Electron affinity, ionisation energy and band gap, calculated with HSE06 in the unnamed plane-wave code, for 8 single layers. Values are below. Crystal structures: relaxed with rVV10 first. The values here were calculated on those.

```
crystal     electron affinity (eV)  ionisation energy (eV)  band gap (eV)
HfTiGe2Te8                     4.0                    5.14            1.2
GeSnBi4S8                      5.2                    6.40            1.2
Sc2Ge2Se5                      5.0                    6.38            1.4
MnCl3                          6.3                    8.23            2.0
TiGaCl6                        4.9                    7.02            2.2
In2SiS3                        2.5                    5.50            3.0
SnO                            2.6                    5.98            3.4
BN                             1.0                    6.62            5.7
```

Where the electron affinity is larger, the band gap is mostly smaller. MnCl3 is an exception with respect to HfTiGe2Te8. Its electron affinity is larger (6.3 eV against 4.0 eV), but its band gap is larger (2.0 eV against 1.2 eV).